Sheets that contain silicon: ionisation energy, minimum direct gap and layer spacing

The table below lists 9 sheets that contain silicon. For each crystal it gives the ionisation energy, minimum direct gap and layer spacing. All values were calculated with HSE06+D3 in VASP.

```
crystal                           form  ionisation energy (eV)  minimum direct gap (eV)  layer spacing (Å)
Al2Si4O11                     2 layers                     8.1                      6.2             9.3684
SiS2       parallel, S over a deeper S                     7.0                      2.9             6.0143
YSiTe3                        2 layers                     6.2                      1.8             7.4711
ScSiTe3                       2 layers                     5.8                      1.7             7.3188
InSiTe3                       2 layers                     5.6                      1.3             7.2733
SiTe2                         2 layers                     5.6                      2.1             6.9677
SiS                           4 layers                     5.4                      0.9             7.0086
SiBiTe3                       3 layers                     5.4                      1.6             7.3129
SiSbTe3                       4 layers                     5.0                      1.2             7.2780
```

Now compare the ionisation energy with the minimum direct gap. Crystals with a higher ionisation energy mostly have a larger minimum direct gap as well. This is a tendency, not a strict rule. Not every crystal follows this trend. Compare ScSiTe3 with SiTe2. ScSiTe3 has the higher ionisation energy of the two, 5.8 eV against 5.6 eV. Yet its minimum direct gap is smaller, 1.7 eV against 2.1 eV. The table contains 6 crystals that contain tellurium. For these, the mean minimum direct gap comes to 1.6 eV. For all others it comes to 3.3 eV.